The table lists the minimum direct gap and mean nearest-neighbour distance of 15 films with (100) faces, as calculated with LDA in VASP.

\begin{tabular}{lrrrr}
\hline
crystal & crystal structure & film & minimum direct gap (eV) & mean nearest-neighbour distance (Å) \\
\hline
Ag2HgSiTe4(100) & I-42m & 15.5 Å & 0.7 & 2.59 \\
In3AsP2(100) & Imm2 & 6.3 Å & 0.9 & 2.53 \\
GaIn2P3(100) & Imm2 & 6.0 Å & 0.9 & 2.39 \\
Ag2Se(100) & Cmcm & 6.8 Å & 1.1 & 2.52 \\
Zn5TeS4(100) & I-4m2 & 3.9 Å & 1.7 & 2.24 \\
HfGeO4(100) & Cmmm & 6.5 Å & 1.8 & 1.87 \\
SnSiO4(100) & P-42\_1m & 8.9 Å & 2.0 & 1.79 \\
Li3AlGa2O6(100) & C2/m & 12.9 Å & 2.2 & 1.92 \\
Ga2O3(100) & C2/m & 17.7 Å & 2.4 & 1.85 \\
HfO2(100) & – & 9 Å, Hf at the surface & 3.3 & 2.03 \\
TaAlO4(100) & I-4m2 & 7.6 Å & 3.3 & 1.85 \\
HfTiO4(100) & P-42\_1m & 4.7 Å & 3.7 & 1.85 \\
ZrTiO4(100) & I-4m2 & 3.9 Å & 3.9 & 1.89 \\
CO2(100) & P4\_12\_12 & 8.0 Å & 4.3 & 1.30 \\
Li2HfO3(100) & C2/m & 14.0 Å & 4.6 & 1.97 \\
\hline
\end{tabular}

Where the mean nearest-neighbour distance is larger, the minimum direct gap is usually smaller. One exception is given by Li2HfO3(100) and SnSiO4(100), with values of mean nearest-neighbour distance of 1.97 Å and 1.79 Å and values of minimum direct gap of 4.6 eV and 2.0 eV. Here the crystal with the larger mean nearest-neighbour distance, Li2HfO3(100), has the larger minimum direct gap. Another exception is found for HfO2(100) and HfGeO4(100). Although HfO2(100) has the larger mean nearest-neighbour distance (2.03 Å against 1.87 Å), its minimum direct gap of 3.3 eV is larger than that of HfGeO4(100) (1.8 eV). Ag2HgSiTe4(100) shows the largest mean nearest-neighbour distance of the table and CO2(100) the smallest.